This table reports calculated band gap, electron affinity and ionisation energy for 8 films with (100) faces. All values come from PW91 calculations performed in GPAW. All structures were first relaxed using PBEsol, and the present calculations were performed on these relaxed structures.

```
crystal         crystal structure    film  band gap (eV)  electron affinity (eV)  ionisation energy (eV)
HfO2(100)                  Pca2_1  10.4 Å           4.18                     3.0                   7.202
Li3PS4(100)                 I-42m  13.9 Å           2.13                     3.6                   5.756
Ga2InN3(100)               Cmc2_1   9.9 Å           1.32                     4.9                   6.191
AlGa2As2P(100)              I-4m2   4.0 Å           1.68                     3.8                   5.456
Ga3As2N(100)                 Imm2   3.7 Å           2.03                     3.3                   5.372
Ga2PN(100)                 Pmn2_1   7.0 Å           1.97                     3.6                   5.611
TaBiTe4(100)               Pmn2_1   5.8 Å           0.34                     4.3                   4.656
ZrTiO4(100)                Pmn2_1   7.8 Å           3.87                     3.5                   7.402
```

Of all entries, ZrTiO4(100) has the highest ionisation energy and TaBiTe4(100) the lowest ionisation energy, at 7.402 eV and 4.656 eV respectively. Crystals with a higher ionisation energy tend to have a larger band gap as well, although the trend is not without exceptions. Ga2InN3(100) and Ga3As2N(100) go against this tendency. Ga2InN3(100) has the higher ionisation energy of the two (6.191 eV against 5.372 eV). Yet its band gap is smaller: 1.32 eV against 2.03 eV.